The table below lists the minimum direct gaps of 11 crystals that contain cadmium, calculated with HSE06 in VASP 6.6.1. Before these calculations, all structures had been relaxed with r2SCAN. Unlike the other columns, the mean atomic mass requires no calculation, as it is fixed by the formula.

\begin{tabular}{lrrr}
\hline
crystal & structure & minimum direct gap (eV) & mean atomic mass (u) \\
\hline
Cd2Ge2Br3N3 & R3 & 0.7 & 65 \\
CdCu2SnTe4 & I-42m & 0.7 & 109 \\
Cd3Te2S & P3m1 & 1.0 & 104 \\
TiCdCu2Te4 & I-42m & 1.4 & 100 \\
CdSiAs2 & I-42d & 1.4 & 73 \\
MgZnCd2O4 & R3m & 1.7 & 47 \\
Zn3CdO4 & Pmm2 & 1.9 & 47 \\
CdSiAsP & I2\_12\_12\_1 & 1.9 & 62 \\
MgCdPb2O4 & P4mm & 2.6 & 77 \\
MgCdO2 & I-42d & 2.7 & 42 \\
Mg6CdO7 & I4/mmm & 4.6 & 26 \\
\hline
\end{tabular}

For the 4 entries that contain magnesium, the mean minimum direct gap comes to 2.9 eV. For all other entries it is 1.3 eV. As a rule, though not in every case, the mean atomic mass is lower where the minimum direct gap is larger. TiCdCu2Te4 and Cd2Ge2Br3N3 go against this tendency. TiCdCu2Te4 has the larger minimum direct gap (1.4 eV against 0.7 eV), yet its mean atomic mass is higher (100 u against 65 u).